## Effective hole mass and minimum direct gap of crystals of three elements

We report the effective hole mass and minimum direct gap of 9 crystals of three elements. The values were obtained from PBE calculations in GPAW. Before these calculations, the structures were relaxed with PBEsol, which is a different method. The mean atomic mass follows from the formula alone and does not come from the calculations.

| crystal | hole mass (mₑ) | mean atomic mass (u) | minimum direct gap (eV) |
|---|---|---|---|
| ScInN2 (Cm) | 0.5 | 47 | 1.507 |
| ZrSiO4 (I4_1/amd) | 2.4 | 31 | 4.976 |
| Ga4SeS3 (Pm) | 0.6 | 57 | 2.032 |
| CsPbF3 (cubic perovskite) | 0.3 | 79 | 2.659 |
| Li2SiN2 (I4/mmm) | 1.2 | 14 | 1.930 |
| MgGeP2 (I-42d) | 0.3 | 40 | 1.426 |
| AlInO3 (R-3c) | 1.8 | 38 | 2.195 |
| ScGaO3 (R32) | 3.0 | 33 | 3.983 |
| Zn6SeS5 (P3m1) | 0.4 | 53 | 1.667 |

The largest minimum direct gap in the table belongs to ZrSiO4, at 4.976 eV, and the smallest minimum direct gap to MgGeP2, at 1.426 eV. On the whole, the effective hole mass and the minimum direct gap rise together, with a larger effective hole mass mostly matching a larger minimum direct gap. A departure from this pattern appears for Li2SiN2 and CsPbF3. The effective hole mass is larger for Li2SiN2 (1.2 mₑ) than for CsPbF3 (0.3 mₑ), yet the minimum direct gap is smaller for Li2SiN2 (1.930 eV) than for CsPbF3 (2.659 eV).